# Crystals that contain oxygen, density, volume per atom and formation energy

Below are density, volume per atom and formation energy for 17 crystals that contain oxygen. The values were computed with MACE-MPA-0+D3(BJ), using MACE 0.3.16. The column of mean atomic mass follows directly from each formula.

| crystal | structure | density (g/cm³) | volume per atom (Å³) | formation energy (eV/atom) | mean atomic mass (u) |
|---|---|---|---|---|---|
| CsNaSeO4 | P-3m1 | 4.01 | 17.68 | −1.517 | 42.7 |
| ScNbN2O | Cmmm | 3.70 | 16.32 | −1.830 | 36.4 |
| LaAlO3 | Cmcm | 4.81 | 14.77 | −3.517 | 42.8 |
| BaHf2PbO6 | Amm2 | 9.13 | 14.51 | −3.203 | 79.8 |
| Au2O3 | Fdd2 | 10.78 | 13.62 | −0.162 | 88.4 |
| ZnIn4CdO8 | F-43m | 6.68 | 13.59 | −1.686 | 54.6 |
| MgSiSb2O8 | Amm2 | 4.69 | 12.51 | −1.785 | 35.3 |
| BaSrTi2O6 | Fm-3m | 5.55 | 12.46 | −3.345 | 41.7 |
| Lu2ScAlO6 | P-6m2 | 7.12 | 12.08 | −3.684 | 51.8 |
| Lu2TaNbO8 | P2 | 8.83 | 11.79 | −3.436 | 62.6 |
| LaGaO3 | cubic perovskite | 7.25 | 11.75 | −2.895 | 51.3 |
| Ga2InBiO6 | R3 | 7.91 | 11.74 | −1.813 | 55.9 |
| NaLiTa2O6 | R3 | 7.10 | 11.40 | −2.872 | 48.8 |
| BaZrAl2O6 | R32 | 5.71 | 11.00 | −3.084 | 37.9 |
| ZrHfO4 | R-3m | 8.40 | 10.99 | −3.637 | 55.6 |
| MgZn3O4 | Pm-3m | 6.00 | 9.83 | −1.861 | 35.6 |
| Li8TiO6 | P6_3cm | 2.33 | 9.46 | −2.362 | 13.3 |

In most cases, the higher the density, the higher the mean atomic mass. MgZn3O4 and CsNaSeO4 depart from this. The density of MgZn3O4 is higher (6.00 g/cm³ against 4.01 g/cm³), but its mean atomic mass is lower (35.6 u against 42.7 u). CsNaSeO4 has heavier atoms than MgZn3O4 yet the lower density. With density equal to mean atomic mass over volume per atom, the explanation is the space each atom of CsNaSeO4 occupies, 17.68 Å³ against 9.83 Å³.